This memo covers 14 crystals of four elements. Their mean nearest-neighbour distance, band gap and effective electron mass were calculated with GPAW 26.7.0 using PBEsol, and the results are tabulated below.

| crystal | mean nearest-neighbour distance (Å) | band gap (eV) | electron mass (mₑ) |
|---|---|---|---|
| LaTa3Pb3O12 (R3m) | 2.0616 | 2.9 | 0.70 |
| ZrSi2GeO8 (Imm2) | 1.8127 | 2.6 | 0.41 |
| Cs2NaTaS4 (Fddd) | 2.6465 | 2.8 | 1.42 |
| Mg2Zn2SeS3 (Pmm2) | 2.3753 | 2.1 | 0.19 |
| LaYTa2O8 (C2) | 1.9780 | 3.9 | 1.34 |
| MgGeAsP (P-4) | 2.4241 | 1.2 | 0.52 |
| Ga2AgAuS4 (I-4) | 2.3563 | 0.3 | 0.07 |
| Mg3ZnSO3 (Amm2) | 2.1624 | 1.1 | 0.27 |
| RbLi2BiI6 (Fm-3m) | 3.3539 | 2.4 | 0.51 |
| Ba2ZrTiO6 (Pmm2) | 2.1381 | 2.4 | 0.71 |
| LiGa2AgTe4 (I-4) | 2.6536 | 1.0 | 0.12 |
| Na2AlGaTe4 (Pc) | 2.7336 | 1.7 | 0.22 |
| Ca2ZrSnO6 (P4/mmm) | 2.1804 | 2.9 | 0.33 |
| CsKH2F4 (I422) | 1.5962 | 6.5 | 0.52 |

The largest effective electron mass belongs to Cs2NaTaS4 (1.42 mₑ) and the smallest to Ga2AgAuS4 (0.07 mₑ). The data suggest that the effective electron mass is generally larger for crystals with a larger band gap. Ca2ZrSnO6 and Ba2ZrTiO6 are an exception: the band gap of Ca2ZrSnO6 is larger (2.9 eV against 2.4 eV), but its effective electron mass of 0.33 mₑ is smaller than that of Ba2ZrTiO6 (0.71 mₑ). The 3 crystals that contain tantalum have a mean effective electron mass of 1.15 mₑ, against 0.35 mₑ for the remainder.